Films that contain copper: electron affinity and minimum direct gap

For 8 films that contain copper, we calculate the electron affinity and minimum direct gap with HSE06, running the calculations in VASP, and collect the results in the table below. All calculations start from crystal structures that r2SCAN has already relaxed.

\begin{tabular}{lrrrr}
\hline
crystal & crystal structure & film & electron affinity (eV) & minimum direct gap (eV) \\
\hline
CuBr(110) & zinc blende & 10.1 Å & 3.638 & 2.521 \\
CuCl(110) & zinc blende & 7.5 Å & 3.183 & 3.313 \\
CuI(110) & zinc blende & 12.6 Å & 2.690 & 2.910 \\
CuInS2(110) & I-42d & 3.9 Å & 3.610 & 2.461 \\
LaCuO2(11-20) & R-3m & 5.7 Å & 1.319 & 3.049 \\
CuAgS(010) & Cmcm & 13.4 Å & 4.236 & 1.636 \\
Cu2S(001) & P4\_32\_12 & 7.8 Å & 3.301 & 2.437 \\
Cu2O(311) & Pn-3m & 3.8 Å & 3.930 & 1.554 \\
\hline
\end{tabular}

The electron affinity ranges from 1.319 eV for LaCuO2(11-20) up to 4.236 eV for CuAgS(010). Crystals with a larger electron affinity mostly have a smaller minimum direct gap. Compare CuBr(110) with Cu2S(001). The electron affinity is larger for CuBr(110), 3.638 eV against 3.301 eV, and still the minimum direct gap of CuBr(110) is larger: 2.521 eV against 2.437 eV.